### Crystals that contain europium: net spin moments per atom

Here we look at 16 crystals that contain europium. Their net spin moments per atom were calculated with PBE+U in VASP 6.6.1 and are given in the table. Note for the mean atomic mass: it comes from the formula alone, not from the calculations.

```
crystal       structure  mean atomic mass (u)  net moment per atom (μB)
SrEuAu2            Pnma                 158.4                     0.000
EuYPt              Pnma                 145.3                     2.521
EuCd4Ni            Cmcm                 110.0                     1.194
Eu2AlPd2           Fdd2                 108.7                     2.868
Eu2InNi2         P4/mbm                 107.2                     2.809
Eu2Ga10PtOs2     P4/mbm                 105.1                     0.000
EuMgIn3Pd        P2_1/m                 104.5                     0.000
Eu3Al2Ru6         Im-3m                 101.5                     2.062
Eu5Ag19B6        P6/mmm                  95.8                     1.221
Eu2AuPd3Si4       P-4m2                  93.2                     0.000
EuNi9Sn2         P4/mbm                  76.5                     0.487
Eu2Co12P7           P-6                  58.5                     0.845
Eu5Nb4O15         P-3m1                  57.1                     1.458
Eu3CrB7            Cmcm                  53.0                     1.779
EuZrF6             Cmme                  44.6                     0.875
Na3LiEu2Si8        Ima2                  43.2                     1.000
```

The net spin moment per atom does not follow the mean atomic mass in any obvious direction for this set. Compare EuCd4Ni and Eu2AlPd2. Their mean atomic masses are close, at 110.0 u and 108.7 u, while the net spin moment per atom is 1.194 μB for EuCd4Ni and 2.868 μB for Eu2AlPd2.